**Volume per atom and longitudinal speed of sound of crystals of space group Pm-3m**

Data: volume per atom and longitudinal speed of sound of 17 crystals of space group Pm-3m, each value calculated in VASP 6.6.1 with PBE.

```
crystal   volume per atom (Å³)  longitudinal speed of sound (km/s)
Pb4TeS3                 29.331                               3.365
Na3LiBr4                26.041                               3.421
Na4ICl3                 26.345                               3.799
Sr3SnO                  27.803                               4.385
Sn4AsP3                 22.562                               4.512
Na4Cl3F                 21.026                               4.707
Y3PbC                   23.773                               4.807
BaSr3S4                 29.463                               4.812
BaSr3F8                 17.650                               4.838
MgNi3C                  11.146                               6.310
Hf3TiN4                 11.234                               6.449
AlIn3N4                 12.083                               6.599
Zr3InN4                 12.521                               6.776
Ga3InN4                 10.747                               6.811
Zr4CN3                  12.362                               8.056
Sc3InN4                 11.944                               8.252
LaB6                    10.242                               8.582
```

A larger volume per atom generally goes with a lower longitudinal speed of sound. BaSr3S4 and Na3LiBr4 run against this tendency. BaSr3S4 has the larger volume per atom, 29.463 Å³ against 26.041 Å³, but its longitudinal speed of sound, 4.812 km/s, is higher than the 3.421 km/s of Na3LiBr4. Averaged over the 6 crystals that contain nitrogen, the longitudinal speed of sound is 7.157 km/s. Averaged over the others, it is 4.867 km/s. Highest value of longitudinal speed of sound: LaB6, 8.582 km/s. Lowest value: Pb4TeS3, 3.365 km/s.